Effective electron mass and minimum direct gap of crystals that contain boron

Here you will find calculated values of the effective electron mass and minimum direct gap for 14 crystals that contain boron. The calculations were done with r2SCAN in GPAW 26.7.0. All crystal structures in this set come from an earlier relaxation with PBEsol. Please keep in mind that the mean atomic mass follows from the formula alone and did not come out of the calculations.

```
crystal   structure  electron mass (mₑ)  minimum direct gap (eV)  mean atomic mass (u)
GaInBP3        P3m1                0.17                     0.41                 48.05
LuBO3          R-3c                0.47                     6.14                 46.76
InBN2         I-42d                0.32                     2.24                 38.41
B4SbAsP2       Pmm2                0.30                     0.92                 37.73
GaBP2         P-4m2                0.26                     0.93                 35.62
Ga2B3P5        Imm2                0.36                     0.94                 32.67
AlBAsN         P3m1                0.26                     0.80                 31.68
BPS4            I-4                2.00                     2.68                 28.34
GaBO3          R-3c                0.56                     4.87                 25.71
BAsO4           I-4                0.67                     5.66                 24.95
AlBP2           R3m                0.32                     1.79                 24.93
AlBP2          P3m1                0.28                     1.57                 24.93
Al2GaBN4         Pm                0.35                     4.30                 23.82
AlB2PN2       I-4m2                0.35                     1.49                 17.93
```

Of all crystals in the table, LuBO3 has the largest minimum direct gap (6.14 eV) and GaInBP3 the smallest (0.41 eV). As a general tendency, the minimum direct gap is larger where the effective electron mass is larger.

Not every pair follows the trend. Ga2B3P5, whose effective electron mass is larger than that of InBN2 (0.36 mₑ versus 0.32 mₑ), has a minimum direct gap of 0.94 eV, which is smaller than the 2.24 eV found for InBN2. BPS4 and LuBO3 also go against the tendency. Of the two, BPS4 has the larger effective electron mass (2.00 mₑ versus 0.47 mₑ), and still its minimum direct gap is smaller, with 2.68 eV for BPS4 against 6.14 eV for LuBO3. The mean minimum direct gap is 5.56 eV for the 3 crystals that contain oxygen and 1.64 eV for all the others.